We calculated the effective hole mass and mean nearest-neighbour distance of 9 crystals that contain calcium with r2SCAN, running the calculations in VASP. The table gathers the results.

| crystal | hole mass (mₑ) | mean nearest-neighbour distance (Å) |
|---|---|---|
| CaSe (CsCl type) | 0.33 | 3.1510 |
| Sr2CaSe3 (P-3m1) | 0.45 | 3.0673 |
| Ca2Mg4Se3S3 (P2/m) | 0.48 | 2.7165 |
| Ca2AuN (R3m) | 3.20 | 2.6023 |
| CaZn3F8 (Pm-3m) | 2.15 | 2.1980 |
| CaZrO3 (Cmcm) | 1.04 | 2.1564 |
| CaTiO3 (I4/mcm) | 1.96 | 2.0461 |
| CaSn2O5 (C2/c) | 2.23 | 2.0100 |
| Ca3Mn2O7 (Cmc2_1) | 2.75 | 1.9961 |

In this table, mean nearest-neighbour distance and effective hole mass tend to pull against each other, with a larger mean nearest-neighbour distance in most cases pairing with a smaller effective hole mass. Not every pair follows this rule. Ca2AuN has a larger mean nearest-neighbour distance than CaTiO3 (2.6023 Å against 2.0461 Å), yet its effective hole mass is larger: 3.20 mₑ against 1.96 mₑ. For effective hole mass, the table runs from 0.33 mₑ for CaSe up to 3.20 mₑ for Ca2AuN.